### Gap between filled and empty levels, maximum shift of a host atom and outward shift of the neighbours for a set of point defects in crystals that contain fluorine

We consider 9 point defects in crystals that contain fluorine. Their gap between filled and empty levels, maximum shift of a host atom and outward shift of the neighbours, given in the table, are results of PBEsol calculations carried out in VASP.

| crystal | crystal structure | defect | gap between filled and empty levels (eV) | max. shift of a host atom (Å) | mean outward shift of neighbours (Å) |
|---|---|---|---|---|---|
| MgCdF4 | P4/mmm | Mg-on-Cd antisite, cell of 24 atoms | 3.86 | 0.1 | -0.1 |
| TlAgGeF6 | F-43m | Ag-on-Tl antisite, cell of 36 atoms | 2.58 | 0.1 | -0.1 |
| MnNi3F8 | P2/m | Mn-on-Ni antisite (site 1 of 2), cell of 24 atoms | 0.68 | 0.1 | 0.1 |
| MgF2 | P4_2/mnm | F vacancy, cell of 23 atoms | 0.56 | 0.0 | 0.0 |
| AlF3 | ReO3 type | Al vacancy, cell of 31 atoms | 0.15 | 0.0 | 0.0 |
| AgHF2 | R-3m | Ag vacancy, cell of 31 atoms | 0.00 | 0.3 | 0.3 |
| Li2MnF4 | Cmmm | Mn vacancy, cell of 27 atoms | 0.00 | 0.3 | 0.2 |
| Sr2AsF | P4/mmm | As vacancy, −3% biaxial strain in the (001) plane, cell of 31 atoms | 0.00 | 0.1 | 0.1 |
| LiFeF3 | P2_13 | Li vacancy, cell of 39 atoms | 0.00 | 0.2 | 0.2 |

The outward shift of the neighbours and the gap between filled and empty levels tend to move in opposite directions: where the outward shift of the neighbours is larger, the gap between filled and empty levels is mostly smaller. The tendency does not hold in every case. Compare the Mn-on-Ni antisite in MnNi3F8 and the Al vacancy in AlF3: the former has the larger outward shift of the neighbours (0.1 Å against 0.0 Å), but its gap between filled and empty levels is larger (0.68 eV against 0.15 eV).